## Elastic constant C11 and lattice parameter a across crystals of space group P321 that contain nitrogen

For 7 crystals of space group P321 that contain nitrogen, we calculated the elastic constant C11 and lattice parameter a. The calculations used MACE-MPA-0 and were carried out in MACE.

```
crystal    C11 (GPa)   a (Å)
Ta5Cr5N12      342.6  5.1028
NbMoN2         367.0  5.1133
NbVN2          381.0  5.0446
Ta5W5N12       400.1  5.1930
Ta5V5N12       415.0  5.1072
TiNbN2         427.9  5.1243
Ta5Nb5N12      517.3  5.2422
```

The elastic constant C11 spans a range from 342.6 GPa for Ta5Cr5N12 to 517.3 GPa for Ta5Nb5N12. Crystals with a higher elastic constant C11 tend to have a larger lattice parameter a as well. NbVN2 and Ta5Cr5N12 break the pattern. The elastic constant C11 of NbVN2, 381.0 GPa, is higher than the 342.6 GPa of Ta5Cr5N12. Even so, its lattice parameter a is smaller: 5.0446 Å against 5.1028 Å.